Here we have calculated the densities of states near the Fermi level for 10 crystals of four elements, using LDA as the method and GPAW 26.7.0 with local orbitals as the program, and collected the results in a table. The structures used here were not relaxed with the same method but had been relaxed beforehand with r2SCAN. The mean atomic mass is listed only for comparison, since it can be found from the formula without any calculation.

| crystal | DOS within 0.2 eV of the Fermi level (states/eV per atom) | mean atomic mass (u) |
|---|---|---|
| ZrTiCN (P4/mmm) | 0.34 | 41.28 |
| GaBAsP (P3m1) | 0.06 | 46.61 |
| AlGa3SbN3 (Pmm2) | 0.19 | 49.99 |
| CdCuGe2P4 (I-4) | 0.48 | 55.64 |
| ZrHfCo4Si4 (P4/mmm) | 0.54 | 61.78 |
| CdGe2SnP4 (I-4) | 0.33 | 62.53 |
| TiTaSiGe (Pmm2) | 0.54 | 82.38 |
| Pd2Pt2Si3Ge (Pm) | 0.28 | 94.99 |
| MgAl2AgAu2 (P-3m1) | 0.25 | 96.68 |
| GaIn3Te3Se (Immm) | 0.42 | 109.49 |

The density of states near the Fermi level and the mean atomic mass do not seem to follow each other in any clear way for the crystals listed. It can also help to split the table into groups. The 3 crystals that contain gallium have a mean density of states near the Fermi level of 0.22 states/eV per atom, while the rest have a mean of 0.39 states/eV per atom.

Calculations like these cannot tell us whether every one of these crystals can actually be made, and some of them exist only on paper.